Calculated density and volume per atom (method PET-MAD-S 1.6, code UPET) are tabulated for 12 crystals that contain oxygen. Mean atomic masses are taken from the chemical formula, not calculated.

```
crystal,structure,density (g/cm³),volume per atom (Å³),mean atomic mass (u)
SnSiO4,P-42_1m,5.938,9.83,35.1
HfTi3O8,Immm,5.694,10.94,37.5
NaSbO3,Pnma,5.665,11.30,38.5
CrWTe2O12,Pmm2,5.348,13.26,42.7
MgIn2O4,spinel,5.916,12.75,45.4
Nb3WO8,Cmmm,7.048,11.60,49.2
CoAgO2,P6_3/mmc,7.614,10.84,49.7
W3MoO12,P4,6.392,13.63,52.5
Sn3PbO8,Cmmm,7.612,12.57,57.6
WO3,P2_1/c,7.099,13.56,58.0
LaSO,Cmce,5.336,19.39,62.3
TaPb2AsO6,Fm-3m,9.297,13.69,76.6
```

Across the table, mean atomic mass and volume per atom largely rise together. Compare CoAgO2 and CrWTe2O12: mean atomic mass 49.7 u and 42.7 u, volume per atom 10.84 Å³ and 13.26 Å³. Despite the higher mean atomic mass, CoAgO2 has the smaller volume per atom.